**Crystals of space group R3 and their Young's modulus and refractive index**

Each row is one of 9 crystals of space group R3. The columns give the Young's modulus and refractive index. These are calculated values (PBE, the unnamed code).

```
crystal	Young's modulus (GPa)	long-wavelength refractive index
Li3SI	39	2.0
Sc3GaIn2N6	139	2.6
Y2Sc3GaN6	133	2.6
Sc2AlN3	158	2.5
K3SI	13	1.7
Sc3Al2GaN6	166	2.5
Mg2ZrTiS6	83	3.1
Sc3Ga2InN6	149	2.6
Al3GaS6	119	2.8
```

The refractive index is highest for Mg2ZrTiS6 (3.1) and lowest for K3SI (1.7). We find no clear link between Young's modulus and refractive index in this data.